This table gives calculated lattice parameter a, elastic constant C33 and maximum zone-centre phonon frequency without LO shift of 13 crystals of space group R3 that contain oxygen. The calculations were done with SevenNet-l3i5 in SevenNet.

| crystal | a (Å) | C33 (GPa) | max. phonon at Γ, no LO shift (cm⁻¹) |
|---|---|---|---|
| MgZnSi2O6 | 4.79 | 308.88 | 748.93 |
| MgZnGe2O6 | 5.03 | 254.63 | 658.51 |
| Mg2TiGeO6 | 5.07 | 258.08 | 676.16 |
| ZrTiNi2O6 | 5.22 | 206.09 | 637.53 |
| Ti3InO6 | 5.32 | 156.89 | 542.32 |
| Sc2GaInO6 | 5.34 | 236.82 | 611.58 |
| MgZnSn2O6 | 5.35 | 202.50 | 596.55 |
| ZnCuSn2O6 | 5.37 | 186.75 | 555.52 |
| CaSc2HfO6 | 5.50 | 205.57 | 632.32 |
| Sc2RuBiO6 | 5.50 | 159.57 | 553.26 |
| ScGaBi2O6 | 5.67 | 141.76 | 637.42 |
| ScRuBi2O6 | 5.73 | 112.43 | 621.04 |
| La2ScAlO6 | 5.83 | 173.02 | 606.35 |

A larger lattice parameter a tends to come with a lower elastic constant C33. CaSc2HfO6 and Ti3InO6 go against this. CaSc2HfO6 has the larger lattice parameter a (5.50 Å against 5.32 Å), yet its elastic constant C33, 205.57 GPa, is higher than that of Ti3InO6, 156.89 GPa. Ti3InO6 and Sc2GaInO6 have nearly the same lattice parameter a (5.32 Å and 5.34 Å) but clearly different elastic constants C33 (156.89 GPa and 236.82 GPa). Down the group, the elastic constant C33 decreases steadily: MgZnSi2O6 308.88 GPa, MgZnGe2O6 254.63 GPa, MgZnSn2O6 202.50 GPa.